Crystals of four elements: minimum direct gaps

Below are calculated minimum direct gaps for 10 crystals of four elements. Method: RPBE+U, program: VASP. Before these calculations, the structures had been relaxed with PBE. The mean atomic mass is simply taken from each formula and isn't part of the calculated results.

| crystal | minimum direct gap (eV) | mean atomic mass (u) |
|---|---|---|
| NaLiH2S2 (Pccm) | 3.7 | 16 |
| Sr2HfTiO6 (Pmm2) | 3.4 | 50 |
| KNaH2S2 (Pccm) | 3.2 | 21 |
| BaHfAl2O6 (R32) | 3.2 | 47 |
| BaZrAl2O6 (R32) | 3.1 | 38 |
| NaCuH2S2 (Pccm) | 2.4 | 25 |
| TaNbV2O10 (Pm) | 2.2 | 38 |
| BaTiAl2O6 (R32) | 1.8 | 34 |
| Mg3Zn4CdO8 (Pm) | 1.6 | 36 |
| Mg3CdGe4O8 (Pm) | 1.5 | 38 |

NaLiH2S2 has the largest minimum direct gap in the table at 3.7 eV, and Mg3CdGe4O8 the smallest at 1.5 eV. Within this table, knowing the minimum direct gap doesn't help much in guessing the mean atomic mass. Here one element moves down its group (BaTiAl2O6 1.8 eV, BaZrAl2O6 3.1 eV, BaHfAl2O6 3.2 eV), and the minimum direct gap keeps rising. Averaged over the 3 crystals that contain sodium, the minimum direct gap is 3.1 eV. For the rest it is 2.4 eV.